# Comparing defect formation energy and maximum shift of a host atom among phosphorus vacancies in crystals that contain phosphorus

The table below lists the calculated defect formation energy and maximum shift of a host atom of 18 phosphorus vacancies in crystals that contain phosphorus, obtained with SevenNet-0 in SevenNet.

```
crystal	crystal structure	defect	defect formation energy (eV)	max. shift of a host atom (Å)
AlIn2P3	P3m1	P vacancy (next to 3 Al and 1 In), cell of 23 atoms	2.9	1.21
In2AsP	R3m	P vacancy, cell of 27 atoms	1.6	0.40
Al2InP3	P3m1	P vacancy (next to 3 Al and 1 In), cell of 23 atoms	3.0	1.44
AlGa2P3	I-4m2	P vacancy (next to 4 Ga), cell of 29 atoms	2.6	0.26
CaFe2AsP	I4mm	P vacancy, cell of 24 atoms	3.4	0.08
AlIn5Sb2P4	P3m1	P vacancy (site 1 of 4), cell of 35 atoms	1.1	1.50
AlP	zinc blende	P vacancy, cell of 53 atoms	2.5	0.35
Hf2Si2PI	P4mm	P vacancy, cell of 23 atoms	1.8	0.11
InBP2	R3m	P vacancy (4-fold site), cell of 27 atoms	-1.4	0.55
CaAgP	P-62m	P vacancy (next to 6 Ag and 3 Ca), cell of 26 atoms	1.2	0.13
GeP	–	P vacancy (site 3 of 3), sheet, cell of 35 atoms	0.7	0.33
Ga2InP3	P3m1	P vacancy (next to 4 Ga), cell of 23 atoms	2.4	0.34
NbP	I4_1md	P vacancy, +1% biaxial strain in the (001) plane, cell of 35 atoms	2.9	0.06
GaInP2	Pmn2_1	P vacancy (next to 1 Ga and 3 In), −2.25% biaxial strain in the (001) plane, cell of 31 atoms	1.4	0.48
Ga2In4As3P3	Cm	P vacancy (site 3 of 3), cell of 35 atoms	1.8	0.53
GaBP2	R3m	P vacancy (next to 3 B and 1 Ga), +1% biaxial strain in the (0001) plane, cell of 27 atoms	2.2	0.47
GaInAsP	R3m	P vacancy, cell of 27 atoms	1.7	0.45
InB2AsP2	I-4m2	P vacancy, cell of 29 atoms	1.5	0.51
```

Knowing the defect formation energy of a crystal here tells us little about its maximum shift of a host atom. Here the defects carry no charge, and their energies assume that atoms are exchanged with the pure elements.